Listed here are 12 sheets that contain sulfur together with their electron affinity, ionisation energy and band gap, which were computed with MS2 using GPAW. Before these calculations, all structures were relaxed with PBE+D3(BJ).

```
crystal                         form  electron affinity (eV)  ionisation energy (eV)  band gap (eV)
PtS2                        4 layers                    4.83                    5.43          0.598
MoS2          turned 180°, S over Mo                    4.32                    5.63          1.304
Sb2S3                       2 layers                    5.10                    5.66          0.561
GaInSeS                     4 layers                    4.62                    5.80          1.179
WS2                     single layer                    3.87                    5.84          1.972
WMoS4                   single layer                    4.16                    5.97          1.811
InS              parallel, S over In                    4.57                    6.28          1.709
GaS               parallel, S over S                    3.85                    6.28          2.432
Al2SeS                  single layer                    3.95                    6.36          2.408
HfS2                    single layer                    5.16                    6.63          1.462
GaSBr                   single layer                    4.83                    6.63          1.792
SnS2     parallel, S over a deeper S                    5.09                    7.01          1.918
```

At one end of the range stands GaS, whose band gap of 2.432 eV is the largest in the table, and at the other end Sb2S3, with 0.561 eV. The band gap and the electron affinity tend to move in opposite directions: where the band gap is larger, the electron affinity is mostly smaller. SnS2 and MoS2 go against this: SnS2 has the larger band gap of the two (1.918 eV against 1.304 eV), yet its electron affinity is larger (5.09 eV against 4.32 eV).